Electron–phonon coupling constant, Young's modulus, electron mean free path at 300 K and c-axis phonon-limited resistivity at 300 K of crystals of space group P4/nmm

For 10 crystals of space group P4/nmm, the electron–phonon coupling constant, Young's modulus, electron mean free path at 300 K and c-axis phonon-limited resistivity at 300 K given here were calculated with PBEsol, using the unnamed plane-wave code.

| crystal | electron–phonon coupling λ | Young's modulus (GPa) | electron mean free path at 300 K (nm) | c-axis phonon-limited resistivity at 300 K (μΩ cm) |
|---|---|---|---|---|
| ZrHfN2 | 0.70 | 414.9 | 6 | 13.6 |
| TaNbC2 | 0.81 | 536.9 | 4 | 19.6 |
| ZrTiC2 | 0.21 | 420.1 | 17 | 20.2 |
| TiCuW | 0.26 | 239.2 | 10 | 20.4 |
| ZrNbC2 | 0.77 | 476.9 | 4 | 24.9 |
| TaSiP | 0.25 | 280.7 | 9 | 41.0 |
| TiRuGe | 0.32 | 133.2 | 6 | 42.3 |
| LaGaRu | 0.31 | 59.7 | 6 | 54.2 |
| LaRuC | 0.77 | 87.8 | 2 | 68.5 |
| TiS | 1.11 | 133.9 | 2 | 220.6 |

Among these crystals, TaNbC2 has the highest Young's modulus, at 536.9 GPa, and LaGaRu the lowest, at 59.7 GPa. Where the c-axis phonon-limited resistivity at 300 K is higher, the Young's modulus is mostly lower.

For ZrNbC2 (c-axis phonon-limited resistivity at 300 K 24.9 μΩ cm, Young's modulus 476.9 GPa) and ZrHfN2 (c-axis phonon-limited resistivity at 300 K 13.6 μΩ cm, Young's modulus 414.9 GPa), the tendency fails: the higher c-axis phonon-limited resistivity at 300 K belongs to ZrNbC2, yet its Young's modulus is higher. TiS and LaGaRu form a further exception. The c-axis phonon-limited resistivity at 300 K of TiS is higher (220.6 μΩ cm versus 54.2 μΩ cm), while its Young's modulus (133.9 GPa) is higher than that of LaGaRu (59.7 GPa). The 3 crystals that contain ruthenium have a mean Young's modulus of 93.6 GPa, and the others one of 357.5 GPa.